Results for films with (110) faces: density of states near the Fermi level and work function

We calculated the density of states near the Fermi level and work function of 10 films with (110) faces with PBE as implemented in CP2K 2026.2, and the values are collected in the table. The geometries used here were taken from earlier relaxations with PBEsol.

```json
[
  {"crystal": "ZnRu2Si(110)", "crystal structure": "P4/mmm", "film": "6.2 Å", "DOS within 0.2 eV of the Fermi level (states/eV per atom)": 1.03, "work function (eV)": 4.8},
  {"crystal": "NiPd(110)", "crystal structure": "P4/mmm", "film": "3.8 Å", "DOS within 0.2 eV of the Fermi level (states/eV per atom)": 1.56, "work function (eV)": 4.8},
  {"crystal": "AlRu2Mo(110)", "crystal structure": "Heusler", "film": "8.6 Å", "DOS within 0.2 eV of the Fermi level (states/eV per atom)": 0.67, "work function (eV)": 4.7},
  {"crystal": "TiNbGe4(110)", "crystal structure": "F222", "film": "6.5 Å", "DOS within 0.2 eV of the Fermi level (states/eV per atom)": 0.52, "work function (eV)": 4.5},
  {"crystal": "Ti2CuAu(110)", "crystal structure": "P4mm", "film": "4.5 Å", "DOS within 0.2 eV of the Fermi level (states/eV per atom)": 1.18, "work function (eV)": 4.3},
  {"crystal": "MgNi2Sn(110)", "crystal structure": "Heusler", "film": "12.9 Å", "DOS within 0.2 eV of the Fermi level (states/eV per atom)": 0.51, "work function (eV)": 4.2},
  {"crystal": "LiAg2Sn(110)", "crystal structure": "Heusler", "film": "6.9 Å", "DOS within 0.2 eV of the Fermi level (states/eV per atom)": 0.39, "work function (eV)": 4.2},
  {"crystal": "ZrTiSi4(110)", "crystal structure": "F222", "film": "8.5 Å", "DOS within 0.2 eV of the Fermi level (states/eV per atom)": 0.60, "work function (eV)": 4.0},
  {"crystal": "Nb6C5(110)", "crystal structure": "C2/m", "film": "9.0 Å", "DOS within 0.2 eV of the Fermi level (states/eV per atom)": 0.50, "work function (eV)": 3.2},
  {"crystal": "ZrNbCN(110)", "crystal structure": "P4/mmm", "film": "9.0 Å", "DOS within 0.2 eV of the Fermi level (states/eV per atom)": 0.40, "work function (eV)": 3.0}
]
```

Crystals with a higher density of states near the Fermi level generally had a larger work function, although the trend was not strict. For Ti2CuAu(110) and AlRu2Mo(110), the relation was reversed: Ti2CuAu(110) had the higher density of states near the Fermi level (1.18 states/eV per atom, compared with 0.67 states/eV per atom), yet its work function (4.3 eV) was smaller than that of AlRu2Mo(110) (4.7 eV). Another exception concerned Nb6C5(110) and LiAg2Sn(110). The density of states near the Fermi level of Nb6C5(110), 0.50 states/eV per atom, was higher than the 0.39 states/eV per atom of LiAg2Sn(110), whereas its work function, 3.2 eV, was smaller than the 4.2 eV found for LiAg2Sn(110). The density of states near the Fermi level ranged from 0.39 states/eV per atom for LiAg2Sn(110) to 1.56 states/eV per atom for NiPd(110). The 3 crystals that contain niobium had a mean density of states near the Fermi level of 0.47 states/eV per atom, compared with 0.85 states/eV per atom for the remainder.